Computed Poisson's ratio, formation energy and transverse speed of sound for a set of crystals that contain scandium

Listed below are the Poisson's ratio, formation energy and transverse speed of sound of 21 crystals that contain scandium, each computed at the SevenNet-0 level with SevenNet 0.13.0.

| crystal | Poisson's ratio | formation energy (eV/atom) | transverse speed of sound (km/s) |
|---|---|---|---|
| ScTiAl2O6 (R3) | 0.31 | -3.064 | 4.47 |
| Sc2CdO4 (spinel) | 0.33 | -2.876 | 3.30 |
| Sc2SnO5 (Cmcm) | 0.33 | -2.867 | 3.59 |
| ScHgF4 (R-3m) | 0.43 | -2.835 | 1.37 |
| YScAlInO6 (R3) | 0.30 | -2.818 | 3.60 |
| YScGa2O6 (P-3m1) | 0.32 | -2.717 | 3.72 |
| LaScCu2O4 (C2/m) | 0.38 | -2.331 | 2.33 |
| MgSc2N2F2 (F-43m) | 0.36 | -2.257 | 3.10 |
| ScAlGa4In2O12 (P1) | 0.32 | -2.160 | 3.28 |
| Sc7AlN8 (C2/m) | 0.27 | -1.841 | 5.00 |
| Sc4AlN5 (I4/mmm) | 0.26 | -1.758 | 5.25 |
| YSc6InN8 (C2/m) | 0.28 | -1.641 | 4.48 |
| Sc3Al2N5 (C2/m) | 0.28 | -1.594 | 5.60 |
| Sc6AlInN8 (C2/m) | 0.27 | -1.570 | 4.83 |
| ScAl2N3 (I-4m2) | 0.33 | -1.449 | 4.59 |
| GdScTe2 (R-3m) | 0.33 | -1.317 | 1.84 |
| YScInN3 (P3m1) | 0.30 | -1.116 | 3.36 |
| ScGa2InS6 (R3) | 0.37 | -0.822 | 2.29 |
| ScBi (rock salt) | 0.36 | -0.692 | 1.46 |
| ScGa3N4 (Pm-3m) | 0.27 | -0.549 | 4.43 |
| ScGeSbTe4 (Cccm) | 0.29 | -0.420 | 1.87 |

- On the whole, the Poisson's ratio and the transverse speed of sound moved in opposite directions: crystals whose Poisson's ratio was higher mostly had a lower transverse speed of sound.
- Compared with ScGeSbTe4, ScAl2N3 had a higher Poisson's ratio (0.33 against 0.29) but a higher transverse speed of sound (4.59 km/s against 1.87 km/s), contrary to the trend.
- The mean transverse speed of sound was 4.52 km/s among the 9 crystals that contain nitrogen and 2.76 km/s among those that did not.
- The transverse speed of sound was highest for Sc3Al2N5 (5.60 km/s) and lowest for ScHgF4 (1.37 km/s).